Listed below are 17 crystals that contain sulfur together with their effective hole mass and mean nearest-neighbour distance, as calculated with r2SCAN+D3(BJ) in VASP. The mean atomic mass column needs no calculation, since it is fixed by the formula of each crystal.

| crystal | hole mass (mₑ) | mean nearest-neighbour distance (Å) | mean atomic mass (u) |
|---|---|---|---|
| K2Hg3Si2S8 (C2) | 0.735 | 2.3242 | 66.17 |
| HfSn3S8 (C2/m) | 0.760 | 2.5544 | 65.92 |
| SI (Aea2) | 0.651 | 2.2206 | 79.48 |
| GaIn3Te2SeS (P3m1) | 0.293 | 2.6555 | 97.55 |
| GaIn3S4 (Pm) | 0.374 | 2.4418 | 67.80 |
| ZrHf2Se2S4 (C2/m) | 0.716 | 2.5632 | 81.60 |
| ZrHfSe3S (C2/m) | 0.282 | 2.6318 | 89.78 |
| In4Se3S (P1) | 0.341 | 2.6191 | 91.03 |
| Hf3Se5S (R3) | 0.348 | 2.6035 | 106.93 |
| In4TeSe2S (P3m1) | 0.281 | 2.6658 | 97.11 |
| Mo2Se3S (Pmn2_1) | 0.864 | 2.4630 | 76.81 |
| WSeS (C2/m) | 0.746 | 2.4439 | 98.29 |
| Hf2TiS6 (C2/m) | 0.691 | 2.4738 | 66.36 |
| CdSe4S (Pmn2_1) | 0.537 | 2.3488 | 76.73 |
| Pt3SnS8 (C2/m) | 1.097 | 2.4032 | 80.04 |
| GaTlS2 (P-6m2) | 0.352 | 2.4672 | 84.56 |
| CS2 (Pnma) | 1.585 | 1.5478 | 25.38 |

- As a rule, crystals with a larger effective hole mass tend to have a smaller mean nearest-neighbour distance, though the tendency is not strict.
- One exception is HfSn3S8: its effective hole mass of 0.760 mₑ is larger than that of CdSe4S (0.537 mₑ), but its mean nearest-neighbour distance, 2.5544 Å, is larger than the 2.3488 Å of CdSe4S.
- Another case is Mo2Se3S compared with SI. Although Mo2Se3S has a larger effective hole mass (0.864 mₑ versus 0.651 mₑ), its mean nearest-neighbour distance (2.4630 Å) is larger than that of SI (2.2206 Å).
- For the 4 crystals that contain indium, the effective hole mass averages 0.322 mₑ. The other crystals in the table average 0.720 mₑ.
- The effective hole mass is largest for CS2 (1.585 mₑ) and smallest for In4TeSe2S (0.281 mₑ).